**Outward shift of the neighbours and gap between filled and empty levels of point defects in crystals that contain sulfur**

We tabulate the outward shift of the neighbours and gap between filled and empty levels for 6 point defects in crystals that contain sulfur. Every entry was calculated. The method is PBE, and the program is the unnamed code.

```
crystal        crystal structure                                                                        defect  mean outward shift of neighbours (Å)  gap between filled and empty levels (eV)
MgZn2Cd3Se2S4               P3m1                   Zn-on-Se antisite (next to 1 Mg and 3 Zn), cell of 36 atoms                                 0.100                                       0.0
Hg2TeS                     P-4m2  Te-on-Hg antisite, −0.5% biaxial strain in the (001) plane, cell of 32 atoms                                 0.044                                       0.0
Mg2ZrTiS6                     R3                                           Mg-on-Zr antisite, cell of 40 atoms                                 0.026                                       0.0
Sn4Se7S                        –                       S-on-Se antisite (site 4 of 7), sheet, cell of 36 atoms                                -0.008                                       0.8
NaLuSeS                   I4_1md                                            S-on-Se antisite, cell of 32 atoms                                -0.049                                       2.0
Cd8TeSe3S4                    Pm                                    Se vacancy (site 1 of 3), cell of 31 atoms                                -0.265                                       0.4
```

Crystals with a larger outward shift of the neighbours mostly have a smaller gap between filled and empty levels. This is a tendency, not a strict rule. Compare the S-on-Se antisite in Sn4Se7S with the Se vacancy in Cd8TeSe3S4. The outward shift of the neighbours is larger for the S-on-Se antisite in Sn4Se7S, at -0.008 Å against -0.265 Å. The gap between filled and empty levels of the S-on-Se antisite in Sn4Se7S, 0.8 eV, is nevertheless larger than that of the Se vacancy in Cd8TeSe3S4, 0.4 eV. The outward shift of the neighbours ranges from -0.265 Å to 0.100 Å. The low end is the Se vacancy in Cd8TeSe3S4. The high end is the Zn-on-Se antisite in MgZn2Cd3Se2S4.